# Table of surface energy and electron affinity for films that contain phosphorus

For 10 films that contain phosphorus, surface energy and electron affinity as calculated with r2SCAN+D4 using the unnamed plane-wave code.

| crystal | crystal structure | film | surface energy (J/m²) | electron affinity (eV) |
|---|---|---|---|---|
| In5Sb2P3(11-20) | R3m | 8.7 Å | 0.6 | 3.790 |
| Ga5AsP3N(100) | Imm2 | 5.6 Å | 1.1 | 4.922 |
| Ba2Sr2P2O(100) | I4/mmm | 9.6 Å | 0.8 | 1.310 |
| Cd2PCl(11-20) | R3m | 4.3 Å | 0.3 | 3.615 |
| AlGaIn2P4(010) | Cm | 10.1 Å | 0.9 | 4.206 |
| GaAlP2(11-20) | P3m1 | 11.7 Å | 1.0 | 3.947 |
| Ga2PN(11-20) | P3m1 | 3.5 Å | 0.5 | 3.090 |
| AlGaAsP(010) | Cm | 5.9 Å | 1.0 | 4.921 |
| AlP(10-10) | wurtzite | 10.0 Å | 1.0 | 3.744 |
| BP(110) | zinc blende | 6.4 Å | 2.3 | 5.106 |

On the whole, the larger the electron affinity, the higher the surface energy. An exception is Cd2PCl(11-20): its electron affinity is larger than that of Ba2Sr2P2O(100) (3.615 eV against 1.310 eV), yet its surface energy is lower (0.3 J/m² against 0.8 J/m²). BP(110) has the highest surface energy (2.3 J/m²), and Cd2PCl(11-20) has the lowest surface energy (0.3 J/m²).